This table gives the band gap and formation energy of 11 crystals that contain aluminium. The values come from PBEsol calculations run in Quantum ESPRESSO 7.5. Some crystals in this list exist only on paper. The calculations do not show whether they can be made.

| crystal | band gap (eV) | formation energy (eV/atom) |
|---|---|---|
| Y2AlNi2 (Immm) | 0.000 | -0.5330 |
| MgAl (Fd-3m) | 0.000 | 0.0444 |
| AlGa2AsP4 (P-4m2) | 0.000 | -0.1526 |
| HfAlCoCu (Pmm2) | 0.000 | -0.1527 |
| YAl2GaN4 (Pmmm) | 1.658 | -0.9478 |
| Al4AgAu3O8 (Imm2) | 0.725 | -1.9793 |
| Al4GaAs5 (Imm2) | 1.328 | -0.4095 |
| LiAlSi2O6 (C2/c) | 5.477 | -2.8695 |
| AlGa2Sb3 (P3m1) | 0.264 | -0.1199 |
| Al2Ga2As3P (P-4m2) | 1.111 | -0.4012 |
| YAl2GaN4 (C2/m) | 1.785 | -1.0554 |

Crystals with a higher formation energy mostly have a smaller band gap. This is a tendency, and exceptions occur. AlGa2Sb3 and Y2AlNi2 form an exception. The formation energy of AlGa2Sb3 is -0.1199 eV/atom, against -0.5330 eV/atom for Y2AlNi2. The band gap of AlGa2Sb3 is 0.264 eV, which is larger than the 0.000 eV of Y2AlNi2.